**Table of change in volume per atom and maximum gap near the Fermi level for point defects in crystals that contain phosphorus**

The table below lists change in volume per atom and maximum gap near the Fermi level for 14 point defects in crystals that contain phosphorus. These are calculated values, obtained with PBEsol using Quantum ESPRESSO.

```
crystal,crystal structure,defect,change in volume (%),max. gap near the Fermi level (eV)
Ga4As3P,R3m,16.7% Te,4.3,0.230
AlGaInP3,P3m1,"Pb-doped, cell of 24 atoms",1.6,0.400
AlGaIn3P5,Imm2,20% Se,4.9,0.412
Al2AsP,P3m1,"N-doped, cell of 48 atoms",-2.6,0.515
AlGa2In3P6,P3m1,"Cd-doped, cell of 36 atoms",0.9,0.644
InP,zinc blende,"Li-doped, cell of 32 atoms",-1.3,0.743
BaLiP,P-62m,11.1% Se,0.0,0.783
AlGa3P4,P3m1,8.33% Si,-0.4,0.944
CaCd2P2,P-3m1,"Li-doped, cell of 30 atoms",-1.1,0.958
Al3Ga3InP7,Cm,16.7% Ge,0.1,1.056
Al3Ga2As3P2,Cm,16.7% Si,-0.8,1.201
GaP,zinc blende,6.25% Ge,0.8,1.269
Ga3PO7,R3m,"F-doped, cell of 33 atoms",3.2,2.870
Na2PHO4,P2_1,"F-doped, cell of 32 atoms",5.6,4.279
```

The maximum gap near the Fermi level does not say much about the change in volume per atom here. The two do not follow any clear pattern.